Crystals that contain phosphorus: density of states near the Fermi level and maximum atomic spin moment

We take 9 crystals that contain phosphorus and compare their density of states near the Fermi level and maximum atomic spin moment, calculated with PBE using VASP 6.6.1. Unlike the other columns, the mean atomic mass is fixed by the formula rather than calculated.

| crystal | structure | DOS within 0.2 eV of the Fermi level (states/eV per atom) | mean atomic mass (u) | max. spin moment of an atom (μB) |
|---|---|---|---|---|
| SmB5P | P4mm | 1.1 | 33.6 | 5.5 |
| Mn2AlP | P2_1 | 0.6 | 42.0 | 1.3 |
| CaCo2P2 | I4/mmm | 0.5 | 44.0 | 0.6 |
| Mn4P | Pm-3m | 0.8 | 50.1 | 4.0 |
| Mn3Cu3SbP2 | P-6 | 0.6 | 59.9 | 2.9 |
| Ni3Ru3P4 | Pmm2 | 0.5 | 60.3 | 0.3 |
| Mn2Cd2AsP | P4mm | 0.7 | 73.4 | 3.0 |
| HfVAsP | Imm2 | 0.6 | 83.8 | 0.6 |
| FePtP | P-62m | 0.9 | 94.0 | 2.4 |

The largest maximum atomic spin moment belongs to SmB5P, at 5.5 μB, and the smallest maximum atomic spin moment to Ni3Ru3P4, at 0.3 μB. On the whole, the crystals with a larger maximum atomic spin moment are also the ones with a higher density of states near the Fermi level. Mn2Cd2AsP breaks this: its maximum atomic spin moment is larger than that of FePtP, 3.0 μB against 2.4 μB, yet its density of states near the Fermi level is lower, 0.7 states/eV per atom against 0.9 states/eV per atom.